Crystals that contain magnesium: density, formation energy and volume per atom

The table below lists the density, formation energy and volume per atom of 9 crystals that contain magnesium, all calculated with SevenNet-0 in SevenNet.

```
crystal              density (g/cm³)  formation energy (eV/atom)  volume per atom (Å³)
MgCd7O8 (P3m1)                  5.93                      -1.218                  16.4
MgCoTe4 (P2_1/c)                6.62                      -0.348                  24.8
MgCd3O4 (P3m1)                  5.58                      -1.408                  15.8
RbNa3Mg4F12 (Im-3m)             3.11                      -3.184                  12.8
Mg3As2 (P-3m1)                  3.40                      -0.584                  21.7
CaMgO2 (Fd-3m)                  3.36                      -2.774                  11.9
Mg2Ge (P6_3/mmc)                3.41                      -0.160                  19.7
MgSiO3 (R3c)                    3.87                      -2.619                   8.6
Mg5ZnO6 (Cmmm)                  4.02                      -2.501                   9.7
```

No crystal here goes above the formation energy of Mg2Ge, which is -0.160 eV/atom, or below that of RbNa3Mg4F12, which is -3.184 eV/atom. If you sort the crystals by volume per atom, the formation energy generally climbs along with it, if not at every single step.

RbNa3Mg4F12 goes against this: its volume per atom is larger than that of MgSiO3 (12.8 Å³ against 8.6 Å³), yet its formation energy is lower (-3.184 eV/atom against -2.619 eV/atom). On average, the formation energy is -2.104 eV/atom for the 5 crystals that contain oxygen and -1.069 eV/atom for the rest.